For each of 15 crystals of three elements the table gives density, mean nearest-neighbour distance and formation energy from PET-OMAD-S calculations run in UPET.

```
crystal    structure  density (g/cm³)  mean nearest-neighbour distance (Å)  formation energy (eV/atom)
Zn2SeS         I-42d            4.844                                 2.35                     -0.7461
Al6As5N         P31m            3.784                                 2.22                     -0.5169
Na2Cd3Te4      P-43m            4.907                                 2.89                     -0.4962
HfGaAu2      Heusler           15.221                                 2.83                     -0.4347
Pb2SeS          P3m1            6.560                                 2.92                     -0.4062
Ca2ZnH6       I4/mmm            2.908                                 1.96                     -0.3998
LiAgSe        P4/mmm            4.668                                 2.51                     -0.3861
SiGe5N8          I-4            5.429                                 1.81                     -0.3193
Al3Sb2P           Cm            3.810                                 2.49                     -0.2294
Hg4TeS3        P-43m            7.736                                 2.59                     -0.1524
In5Sb3As2       Imm2            5.667                                 2.70                     -0.1137
BSi2As         I-42d            3.663                                 2.11                     -0.0716
MgCd5As4       P-42m            5.862                                 2.71                      0.0228
InMo6As         Pm-3           10.274                                 2.53                      0.0264
InAu2Sb3        P3m1            8.005                                 2.67                      0.1422
```

Of all entries, HfGaAu2 reaches the highest density, 15.221 g/cm³, while Ca2ZnH6 has the lowest density, 2.908 g/cm³. Sorting by density roughly sorts by mean nearest-neighbour distance as well, with larger mean nearest-neighbour distances mostly among crystals of higher density.

Not every pair fits. Although the density of InMo6As is higher than that of Na2Cd3Te4 (10.274 g/cm³, 4.907 g/cm³), its mean nearest-neighbour distance, 2.53 Å, is smaller than the 2.89 Å of Na2Cd3Te4. Zn2SeS and Na2Cd3Te4 have nearly the same density (4.844 g/cm³ and 4.907 g/cm³) but clearly different mean nearest-neighbour distances (2.35 Å and 2.89 Å).